### Data set on films with (010) faces that contain sulfur: surface energy and mean nearest-neighbour distance

In the table, 9 films with (010) faces that contain sulfur are listed together with their surface energy and mean nearest-neighbour distance, obtained from SevenNet-0 calculations performed in SevenNet 0.13.0.

| crystal | crystal structure | film | surface energy (J/m²) | mean nearest-neighbour distance (Å) |
|---|---|---|---|---|
| Zn3HgS4(010) | Cm | 3.9 Å | 0.2 | 2.3046 |
| Mg2SeS(010) | Pmmn | 21.3 Å | 0.3 | 2.6256 |
| CuAsS(010) | Pnma | 5.6 Å | 0.3 | 2.2389 |
| GaInTeS2(010) | Imm2 | 7.5 Å | 0.3 | 2.4392 |
| Zn2SeS(010) | Pmc2_1 | 20.5 Å | 0.3 | 2.3819 |
| SnS(010) | Pnma | 6.0 Å | 0.3 | 2.5191 |
| GaCuSeS(010) | Cc | 11.5 Å | 0.4 | 2.3064 |
| MgMnS2(010) | Cm | 5.5 Å | 0.5 | 2.4241 |
| Si2P2S(010) | Cmc2_1 | 9.4 Å | 0.5 | 2.1827 |

Within this set, the surface energy cannot be inferred from the mean nearest-neighbour distance in any clear way. The mean nearest-neighbour distances range from 2.1827 Å for Si2P2S(010) to 2.6256 Å for Mg2SeS(010).